# Worked example: band gaps of crystals of four elements

For this exercise we calculated the band gaps of 10 crystals of four elements with vdW-DF-cx, using VASP 6.6.1, and collected the results in the table. The crystal structures had been relaxed with PBE before these calculations. Mind that the mean atomic mass was not calculated in the same sense as the other columns: it is fixed by the chemical formula.

```
crystal     structure  band gap (eV)  mean atomic mass (u)
Al2GaPN2         P2_1            2.6                 30.45
Mg2GeSnO6          R3            3.0                 33.59
NaLiTa2O6         R32            2.9                 48.78
Hf2SiGeO8        Immm            1.5                 48.81
Ba2FeMoO6       Fm-3m            0.0                 52.24
Ba2GaSbO6      P4/mmm            0.0                 56.21
Nb2IrWO8         Cmm2            0.0                 57.49
AlGaTlP3         Imm2            0.7                 65.67
TiTaPt2Si4       P2/m            0.0                 91.41
SrCa2MgPb2     Pmn2_1            0.0                101.08
```

Crystals with a larger band gap mostly have a lower mean atomic mass, although this is a tendency rather than a strict rule. The tendency does not hold for AlGaTlP3 and Ba2FeMoO6. The band gap of AlGaTlP3 is larger, 0.7 eV against 0.0 eV, but its mean atomic mass, 65.67 u, is higher than that of Ba2FeMoO6, 52.24 u.